For 11 point defects in crystals that contain bromine, the change in volume per atom and distance to the site's neighbours were calculated with r2SCAN+D3(BJ) using VASP, and the results are given below.

```
crystal    crystal structure                      defect  change in volume (%)  mean distance to neighbours (Å)
H6C6Br3N              P2_1/m   S-doped, cell of 32 atoms                −0.761                             1.70
BrF3                  Cmc2_1                      25% Te                 2.067                             1.90
BeBr2                   Ibam                    12.5% Se                −1.927                             2.20
Bi2BrClO2               P4mm  Cd-doped, cell of 24 atoms                −1.073                             2.38
PtPBr                   P3m1  Ge-doped, cell of 27 atoms                −2.245                             2.52
BiBr3                   C2/m  Si-doped, cell of 32 atoms                −2.408                             2.57
InBrO                   Pmmn                     12.5% S                −0.783                             2.58
NbBr4                   C2/m                    4.17% Te                 1.870                             2.70
BiSBr                   Pnma  Cl-doped, cell of 24 atoms                −0.697                             2.90
SbBr3                    R-3  Pb-doped, cell of 32 atoms                −3.523                             3.02
YBr                    P-3m1                      25% La                 3.570                             3.04
```

In these results, distance to the site's neighbours and change in volume per atom did not appear to be related in any clear way. A similar distance to the site's neighbours did not mean a similar change in volume per atom: Pb-doped SbBr3 and YBr with 25% La had 3.02 Å and 3.04 Å, yet −3.523 % and 3.570 %.